**Calculated substitution energy, change in volume per atom and distance to the site's neighbours for bismuth-doped crystals that contain germanium**

We report the substitution energy, change in volume per atom and distance to the site's neighbours of 11 bismuth-doped crystals that contain germanium. Each value was calculated with MACE-MPA-0, as implemented in MACE.

| crystal | crystal structure | defect | substitution energy (eV) | change in volume (%) | mean distance to neighbours (Å) |
|---|---|---|---|---|---|
| Si2GeSn | P-4m2 | Bi-doped, +0.75% biaxial strain in the (001) plane, cell of 32 atoms | 0.701 | 0.3 | 2.693 |
| SiGe4Sn | P2_1 | Bi-doped, cell of 36 atoms | 0.515 | 0.4 | 2.734 |
| Si4Ge3Sn | P3m1 | Bi-doped, cell of 32 atoms | 0.602 | 0.4 | 2.703 |
| Si3Ge3Sn2 | Cm | Bi-doped, cell of 32 atoms | 0.569 | 0.5 | 2.730 |
| Si11Ge | P3m1 | Bi-doped, cell of 48 atoms | 1.302 | 1.1 | 2.625 |
| Si2Ge2SnC | P3m1 | Bi-doped, −2% biaxial strain in the (0001) plane, cell of 24 atoms | 1.103 | 1.7 | 2.612 |
| SiGe | Cm | Bi-doped, cell of 36 atoms | 0.933 | 1.8 | 2.697 |
| MoGe2 | I4/mmm | Bi-doped, cell of 27 atoms | 2.196 | 2.6 | 2.854 |
| Zr2SiGeO8 | I-4 | Bi-doped, cell of 24 atoms | 7.731 | 3.2 | 2.367 |
| GeSn3O8 | Immm | Bi-doped, cell of 24 atoms | 2.576 | 3.3 | 2.192 |
| SiGeSn2O8 | Cmm2 | Bi-doped, cell of 24 atoms | 2.789 | 3.4 | 2.178 |

Crystals with a larger change in volume per atom tend to have a higher substitution energy as well. Bi-doped Si3Ge3Sn2 departs from this trend. Its change in volume per atom is larger than that of Bi-doped Si2GeSn (0.5 % against 0.3 %), yet its substitution energy is lower (0.569 eV against 0.701 eV). Crystals that contain oxygen, 3 in number, have a mean substitution energy of 4.365 eV, whereas the others have one of 0.990 eV. The substitution energy is highest for Bi-doped Zr2SiGeO8 (7.731 eV) and lowest for Bi-doped SiGe4Sn (0.515 eV).